### Calculated change in volume per atom and distance to the site's neighbours of selenium-doped crystals

This table contains 18 selenium-doped crystals. Their change in volume per atom and distance to the site's neighbours were not taken from experiment but calculated with PBE+D3(BJ) in GPAW.

| crystal | crystal structure | defect | change in volume (%) | mean distance to neighbours (Å) |
|---|---|---|---|---|
| VInP2I2 | P-6m2 | Se-doped, cell of 24 atoms | -1.14 | 2.6980 |
| Ga2CS | R3m | Se-doped, cell of 28 atoms | 1.09 | 2.4923 |
| Mo2TeS3 | Cm | Se-doped, cell of 24 atoms | -1.36 | 2.5320 |
| LiCl | Immm | Se-doped, +1.6% biaxial strain in the (110) plane, cell of 32 atoms | 1.72 | 2.6387 |
| HfSiTe | P4/nmm | Se-doped, cell of 24 atoms | -1.76 | 2.7442 |
| WMoS4 | P-6m2 | Se-doped, cell of 24 atoms | 0.92 | 2.5281 |
| MgBr2 | CdI2 type | Se-doped, −0.5% biaxial strain in the (0001) plane, cell of 27 atoms | -1.02 | 2.6073 |
| TiIN | Pmmn | Se-doped, cell of 24 atoms | -1.45 | 2.5317 |
| BeBr2 | Ibam | Se-doped, cell of 30 atoms | -0.94 | 2.2001 |
| Ta3NbS8 | Pmm2 | Se-doped, cell of 24 atoms | 0.84 | 2.5949 |
| GaP | zinc blende | Se-doped, cell of 32 atoms | 1.56 | 2.5413 |
| NbWTeS3 | P3m1 | Se-doped, cell of 24 atoms | 1.65 | 2.5715 |
| HfO2 | CdI2 type | Se-doped, cell of 27 atoms | 11.77 | 2.6546 |
| ZrHfS4 | P-3m1 | Se-doped, cell of 24 atoms | 0.87 | 2.6672 |
| TaS2 | CdI2 type | Se-doped, cell of 27 atoms | 0.87 | 2.5877 |
| BiTeCl | P6_3mc | Se-doped, cell of 24 atoms | -0.73 | 2.9488 |
| SnS2 | CdI2 type | Se-doped, cell of 27 atoms | 0.83 | 2.6897 |
| SbSBr | Pnma | Se-doped, cell of 24 atoms | 1.10 | 2.7226 |

The distance to the site's neighbours and the change in volume per atom appear to be unrelated for the crystals listed here. Although the distance to the site's neighbours is almost equal for Se-doped HfO2 and Se-doped ZrHfS4, at 2.6546 Å and 2.6672 Å, the change in volume per atom differs markedly: 11.77 % for Se-doped HfO2 against 0.87 % for Se-doped ZrHfS4. The distance to the site's neighbours ranges from 2.2001 Å for Se-doped BeBr2 to 2.9488 Å for Se-doped BiTeCl.